# A table of Fermi velocity, maximum zone-centre phonon frequency without LO shift and volume per atom for crystals of space group I4/mmm

What this table holds is the Fermi velocity, maximum zone-centre phonon frequency without LO shift and volume per atom of 13 crystals of space group I4/mmm. None of it is measured: every value comes from PBE+D3(BJ) calculations run in VASP.

```
crystal	mean Fermi velocity (×10⁵ m/s)	max. phonon at Γ, no LO shift (cm⁻¹)	volume per atom (Å³)
AlAu2	11.72	207.3	16.16
CuSn2	10.17	134.0	20.90
TaAs2	9.06	226.4	16.30
CuBi2	8.77	108.2	23.93
Al2Cu	11.36	297.2	14.02
PdP2	5.42	241.1	14.48
LaI2	4.31	125.5	34.73
WP2	6.84	351.6	13.30
In2Cu	12.40	129.7	19.88
PtAs2	6.90	172.2	17.41
PtPb2	7.50	103.7	24.14
WGe2	4.67	272.1	14.97
PdAs2	7.92	168.7	16.98
```

On the whole, the larger the volume per atom, the lower the maximum zone-centre phonon frequency without LO shift, as a rule rather than without fail. The tendency does not hold for every pair. CuSn2 has the larger volume per atom (20.90 Å³ against 19.88 Å³ for In2Cu), yet its maximum zone-centre phonon frequency without LO shift of 134.0 cm⁻¹ is higher than that of In2Cu, at 129.7 cm⁻¹. If you run down the column, LaI2 has the largest volume per atom at 34.73 Å³, and WP2 has the smallest at 13.30 Å³.